Work function and density of states near the Fermi level of films with (110) faces

The following table gives calculated work function and density of states near the Fermi level for 7 films with (110) faces. The calculations used PBEsol and were carried out in SIESTA. Keep in mind that the geometries come from an earlier relaxation with LDA.

<table>
<tr><th>crystal</th><th>crystal structure</th><th>film</th><th>work function (eV)</th><th>DOS within 0.2 eV of the Fermi level (states/eV per atom)</th></tr>
<tr><td>MnRhP4(110)</td><td>P2/m</td><td>9.7 Å</td><td>5.0</td><td>0.48</td></tr>
<tr><td>CoOsSb4(110)</td><td>P2/m</td><td>5.6 Å</td><td>4.2</td><td>0.37</td></tr>
<tr><td>MnS(110)</td><td>rock salt</td><td>5.1 Å</td><td>4.0</td><td>0.80</td></tr>
<tr><td>NbAlRu2(110)</td><td>P4/mmm</td><td>8.7 Å</td><td>4.4</td><td>0.52</td></tr>
<tr><td>TiMoSi4(110)</td><td>F222</td><td>4.0 Å</td><td>4.2</td><td>0.59</td></tr>
<tr><td>HfTiN2(110)</td><td>P4/mmm</td><td>8.7 Å</td><td>2.2</td><td>0.43</td></tr>
<tr><td>Fe(110)</td><td>bcc</td><td>13.6 Å</td><td>4.7</td><td>0.99</td></tr>
</table>

The density of states near the Fermi level spans a range from 0.37 states/eV per atom for CoOsSb4(110) up to 0.99 states/eV per atom for Fe(110). No clear trend links work function to density of states near the Fermi level in this set of crystals.